## Results for crystals that contain niobium: formation energies

The table lists formation energies for 21 crystals that contain niobium, calculated with r2SCAN in GPAW. The mean atomic mass is taken from the formula rather than computed.

| crystal | structure | formation energy (eV/atom) | mean atomic mass (u) |
|---|---|---|---|
| Nb6SnPb | Pm-3 | -0.1144 | 110.4 |
| Nb6InPt | Pm-3 | -0.2470 | 108.4 |
| TaNbN | P4/nmm | -0.8133 | 96.0 |
| TaNbSe5 | P2/m | -0.5073 | 95.5 |
| Ta3NbP4 | P3m1 | -0.1992 | 95.0 |
| Nb5Se4 | I4/m | -0.8068 | 86.7 |
| NbW2CN2 | P3m1 | -0.1949 | 83.4 |
| Hf3NbSi8 | C222 | -0.4908 | 71.1 |
| Hf2TiNbN4 | Imma | -1.6919 | 69.2 |
| NbWSi4 | Cmme | -0.3674 | 64.8 |
| ZrTaNb2N4 | P3m1 | -1.4345 | 64.3 |
| NbAlPb2O6 | P4/mmm | -2.3403 | 63.0 |
| TaNbS5 | I4mm | -0.6537 | 62.0 |
| Ba2ScNbS6 | Fm-3m | -1.9440 | 60.5 |
| Zr3NbMo2N6 | Cm | -1.1911 | 53.5 |
| ZrNbN2 | C2/m | -1.5421 | 53.0 |
| ZrNbN2 | Imma | -1.5377 | 53.0 |
| KSrNbWO6 | F-43m | -2.7430 | 49.9 |
| Zr2TiNbSi8 | Amm2 | -0.5581 | 45.7 |
| K2TaNbO6 | Amm2 | -2.8587 | 44.8 |
| Nb2AlCN2 | I4mm | -0.9589 | 42.1 |

Crystals whose formation energy is higher tend to have a higher mean atomic mass as well. Compared with Hf2TiNbN4, Zr2TiNbSi8 has a higher formation energy (-0.5581 eV/atom, -1.6919 eV/atom) and still a lower mean atomic mass (45.7 u, 69.2 u). Crystals that contain oxygen (3 in all) average -2.6473 eV/atom in formation energy, against -0.8474 eV/atom for the remaining ones.